### Sheets that contain sulfur compared by electron affinity and minimum direct gap

For this comparison I took 13 sheets that contain sulfur and calculated their electron affinity and minimum direct gap with HSEsol, using VASP. The structures themselves come from an earlier relaxation with PBE.

```
crystal        electron affinity (eV)  minimum direct gap (eV)
WS2                               3.8                     2.38
MoS2                              4.2                     2.24
GaInSeS                           4.5                     2.13
Sc2Sb2Te3SeS2                     4.5                     1.80
Hf3TeS5                           4.8                     0.85
CrS2                              4.9                     1.41
Bi2Se2S                           5.1                     1.70
ZrTiPt2S8                         5.2                     1.37
Sn2Se3S                           5.2                     1.50
ZrHf2TiS8                         5.4                     1.47
HfNb2MoSe4S4                      5.7                     0.51
HfSnS4                            6.2                     1.76
Ti3SnS8                           6.2                     0.46
```

- Crystals with a larger electron affinity mostly turn out to have a smaller minimum direct gap.
- The rule does not hold for HfSnS4 compared with Hf3TeS5. Its electron affinity is larger (6.2 eV versus 4.8 eV), but its minimum direct gap is larger (1.76 eV versus 0.85 eV).
- On average, the minimum direct gap is 1.10 eV for the 3 crystals that contain titanium and 1.63 eV for the rest.
- The minimum direct gaps range from 0.46 eV for Ti3SnS8 up to 2.38 eV for WS2.